## Computed lattice parameter a, density and band gap of crystals of space group P-4m2 that contain phosphorus

I ran PBE calculations in CP2K for 13 crystals of space group P-4m2 that contain phosphorus, and the table collects the resulting lattice parameter a, density and band gap.

\begin{tabular}{lrrr}
\hline
crystal & a (Å) & density (g/cm³) & band gap (eV) \\
\hline
Al4AsP3 & 3.938 & 2.66 & 1.49 \\
RbCaInP2 & 4.704 & 2.84 & 0.73 \\
GaAlP2 & 3.895 & 3.15 & 1.66 \\
Al2GaInP4 & 3.972 & 3.39 & 1.59 \\
AlSbP2 & 4.026 & 3.44 & 0.00 \\
YGaP2 & 4.120 & 3.51 & 0.29 \\
GaSbP2 & 3.988 & 4.11 & 0.00 \\
Na2InAgP2 & 4.288 & 4.14 & 0.00 \\
GaInP2 & 4.054 & 4.31 & 0.68 \\
BSbP2 & 3.134 & 4.37 & 0.00 \\
Ga2AsP & 3.985 & 4.54 & 0.70 \\
Ga2PN & 3.577 & 4.75 & 0.00 \\
In2AsP & 4.308 & 4.93 & 0.00 \\
\hline
\end{tabular}

On the whole, the band gap goes down as the density goes up: where the density is higher, the band gap is usually smaller. Ga2AsP goes against this. Its density is higher than that of AlSbP2 (4.54 g/cm³ against 3.44 g/cm³), yet its band gap is larger (0.70 eV against 0.00 eV). Among the crystals, 4 contain aluminium. Their average band gap is 1.19 eV, against 0.27 eV for the rest of the table. GaInP2 and BSbP2 have nearly the same density (4.31 g/cm³ and 4.37 g/cm³), but their band gaps differ clearly, at 0.68 eV and 0.00 eV. As is usual for PBE, the band gaps here are likely smaller than what would be measured. With PBE, volumes usually come out a little larger than measured, so the densities end up slightly low. These calculations do not show which of the crystals can be made in practice, and some are known only on paper.